This table holds calculated density and density of states near the Fermi level of 7 crystals that contain mercury. Method: PBE, program: Quantum ESPRESSO 7.5.

```
crystal           density (g/cm³)  DOS within 0.2 eV of the Fermi level (states/eV per atom)
HgBiO2 (P4mm)                9.28                                                        1.0
Hg3Sb2 (Pn-3m)               8.49                                                        0.5
SrHgN (P4_2/mmc)             7.48                                                        0.3
CdHg2 (I4/mmm)              11.11                                                        0.3
Hg2AsF (P-6m2)               8.34                                                        0.3
ZnHgBiBr (P3m1)              6.50                                                        0.2
Hg2PBr (R3m)                 6.70                                                        0.1
```

The highest density of states near the Fermi level belongs to HgBiO2 (1.0 states/eV per atom), the lowest to Hg2PBr (0.1 states/eV per atom). The density and the density of states near the Fermi level tend to rise together: a higher density mostly comes with a higher density of states near the Fermi level. CdHg2 does not fit this trend. Its density is higher than that of Hg3Sb2 (11.11 g/cm³ against 8.49 g/cm³), yet its density of states near the Fermi level is lower (0.3 states/eV per atom against 0.5 states/eV per atom).